We calculated the surface energy, minimum direct gap and electron affinity of 6 films that contain hafnium with r2SCAN+rVV10, using the unnamed plane-wave code, and collected the results in the table below.

```
crystal         crystal structure    film  surface energy (J/m²)  minimum direct gap (eV)  electron affinity (eV)
ThHfSi2O8(100)              I-4m2  10.3 Å                  1.055                     4.87                    2.59
HfTiO4(100)                  C2/m  15.4 Å                  1.270                     2.88                    3.61
HfO2(010)                    Pnma   4.9 Å                  1.403                     5.24                    2.70
HfSnO4(010)                  Cmmm  10.4 Å                  1.687                     2.10                    5.28
HfGeO4(101)                I4_1/a  13.2 Å                  2.051                     4.18                    2.37
HfNiGe(110)          half-Heusler   8.2 Å                  2.629                     0.35                    4.06
```

The largest electron affinity in the table was found for HfSnO4(010), at 5.28 eV, and the smallest for HfGeO4(101), at 2.37 eV. A larger electron affinity was, as a rule, accompanied by a smaller minimum direct gap. The comparison of HfO2(010) with HfGeO4(101) ran counter to this: an electron affinity of 2.70 eV against 2.37 eV came with a minimum direct gap of 5.24 eV against 4.18 eV, so the minimum direct gap of HfO2(010) was larger.